Calculated volume per atom, density and band gap across crystals that contain mercury

For 6 crystals that contain mercury, the table gives the volume per atom, density and band gap that SIESTA yields at the LDA level. The column for mean atomic mass follows directly from each formula and involves no calculation of the crystal.

```
crystal,mean atomic mass (u),volume per atom (Å³),density (g/cm³),band gap (eV)
CdHgSeS (Pmm2),106.01,26.42,6.663,0.00
Cu2HgSiS4 (Pmn2_1),60.50,18.39,5.464,0.85
HgPb3S4 (R-3m),118.80,23.90,8.255,0.46
Hg2TeSe (R-3m),151.94,24.30,10.381,0.00
Zn2HgSe3 (Immm),94.71,19.80,7.944,0.00
CaHgO2 (R-3m),68.17,16.20,6.987,2.21
```

Splitting the table, we find a mean band gap of 0.00 eV for the 3 crystals that contain selenium and of 1.17 eV for all others. A larger band gap tends to go with a smaller volume per atom in this set. An exception is HgPb3S4, whose band gap of 0.46 eV is larger than that of Zn2HgSe3 (0.00 eV), while its volume per atom, 23.90 Å³, is larger than that of Zn2HgSe3, 19.80 Å³. As is usual for LDA, the volumes are slightly too small and the densities slightly too high.